**Table of density of states near the Fermi level, basal-plane product of resistivity and mean free path and electron–phonon coupling constant for crystals that contain iridium**

The table below lists the density of states near the Fermi level, basal-plane product of resistivity and mean free path and electron–phonon coupling constant of 10 crystals that contain iridium, which I calculated with r2SCAN in the unnamed code.

| crystal | DOS within 0.2 eV of the Fermi level (states/eV per atom) | basal-plane product of resistivity and mean free path (×10⁻¹⁶ Ω m²) | electron–phonon coupling λ |
|---|---|---|---|
| PtIr (R-3m) | 1.26 | 4.48 | 0.5 |
| Ga4CuIr (I422) | 0.42 | 9.73 | 1.1 |
| Al2CuIr (P4/mmm) | 0.25 | 17.46 | 0.4 |
| AlCuIr (P3m1) | 0.40 | 9.86 | 0.5 |
| ScIrSi3 (I4mm) | 0.27 | 20.16 | 0.5 |
| PtIr (WC type) | 1.66 | 5.20 | 0.9 |
| Al3NiIrRu (P3m1) | 0.42 | 14.01 | 0.2 |
| AlGaIr2 (P4/mmm) | 0.34 | 19.49 | 0.2 |
| IrRu (R-3m) | 0.88 | 3.87 | 0.5 |
| TiIr3 (I4/mmm) | 0.69 | 9.48 | 0.5 |

- As a rule, though with some exceptions, I find a smaller basal-plane product of resistivity and mean free path for crystals whose density of states near the Fermi level is higher.
- The tendency does not hold for PtIr (WC type) and IrRu. The density of states near the Fermi level of PtIr (WC type) is higher (1.66 states/eV per atom, against 0.88 states/eV per atom for IrRu). Its basal-plane product of resistivity and mean free path is larger (5.20 ×10⁻¹⁶ Ω m², against 3.87 ×10⁻¹⁶ Ω m²).
- Averaged over the 4 crystals that contain aluminium, the basal-plane product of resistivity and mean free path is 15.21 ×10⁻¹⁶ Ω m². For the remaining crystals, the mean is 8.82 ×10⁻¹⁶ Ω m².